## Table of density of states near the Fermi level and lattice parameter a for crystals of space group Pmmm that contain silicon

This table contains density of states near the Fermi level and lattice parameter a of 7 crystals of space group Pmmm that contain silicon, computed at the revTPSS level with VASP 6.6.1.

```json
[
  {"crystal": "ZrTiSiGe", "DOS within 0.2 eV of the Fermi level (states/eV per atom)": 0.498, "a (Å)": 3.809},
  {"crystal": "ZrTaSiGe", "DOS within 0.2 eV of the Fermi level (states/eV per atom)": 0.501, "a (Å)": 3.746},
  {"crystal": "ZrTi2VSi4", "DOS within 0.2 eV of the Fermi level (states/eV per atom)": 0.565, "a (Å)": 3.591},
  {"crystal": "Ti2NbVSi4", "DOS within 0.2 eV of the Fermi level (states/eV per atom)": 0.547, "a (Å)": 3.499},
  {"crystal": "Ti2TaVSi4", "DOS within 0.2 eV of the Fermi level (states/eV per atom)": 0.532, "a (Å)": 3.495},
  {"crystal": "Ti2VWSi4", "DOS within 0.2 eV of the Fermi level (states/eV per atom)": 0.563, "a (Å)": 3.417},
  {"crystal": "Ti2VMoSi4", "DOS within 0.2 eV of the Fermi level (states/eV per atom)": 0.625, "a (Å)": 3.416}
]
```

Of the listed crystals, ZrTiSiGe has the largest lattice parameter a, at 3.809 Å, and Ti2VMoSi4 the smallest, at 3.416 Å. In general, the density of states near the Fermi level is lower where the lattice parameter a is larger. An exception is seen for ZrTi2VSi4 and Ti2TaVSi4: ZrTi2VSi4 has the larger lattice parameter a of the two (3.591 Å against 3.495 Å), yet its density of states near the Fermi level is higher (0.565 states/eV per atom against 0.532 states/eV per atom).